For 8 crystals of space group C2/m, the volume per atom, formation energy, static permittivity and minimum optical phonon frequency were calculated with r2SCAN using the unnamed plane-wave code, and the results are collected in the table below.

| crystal | volume per atom (Å³) | formation energy (eV/atom) | static relative permittivity | min. optical phonon at Γ (cm⁻¹) |
|---|---|---|---|---|
| GaAlN2 | 8.823 | -0.7907 | 28.89 | 160.6 |
| Al2Ga2SnO8 | 11.136 | -2.4780 | 8.98 | 131.5 |
| ThZr2O6 | 14.710 | -3.8261 | 18.12 | 104.7 |
| ThCN | 16.964 | -1.1846 | 19.45 | 92.8 |
| Mg2GeSnO6 | 9.989 | -2.1749 | 18.18 | 80.2 |
| Y2ScCu3O6 | 14.405 | -2.5894 | 11.24 | 41.9 |
| Y2ScAg3O6 | 15.543 | -2.4850 | 10.82 | 40.0 |
| Y2ScAu3O6 | 15.548 | -2.4379 | 12.22 | -39.6 |

- Sorting the table by formation energy shows the static permittivity generally increasing as well, with some exceptions.
- For Al2Ga2SnO8 and ThZr2O6 the pattern is reversed: Al2Ga2SnO8 has the higher formation energy (-2.4780 eV/atom vs -3.8261 eV/atom) but the lower static permittivity (8.98 vs 18.12).
- Averaged over the 3 crystals that contain yttrium, the static permittivity is 11.43. The remaining crystals average 18.72.
- Along Y2ScCu3O6 11.24, Y2ScAg3O6 10.82, Y2ScAu3O6 12.22, in which a single element is replaced by the next one down its group, the static permittivity rises at some steps and falls at others.

A negative value in the table denotes an imaginary frequency, which indicates that the structure is not stable in this form.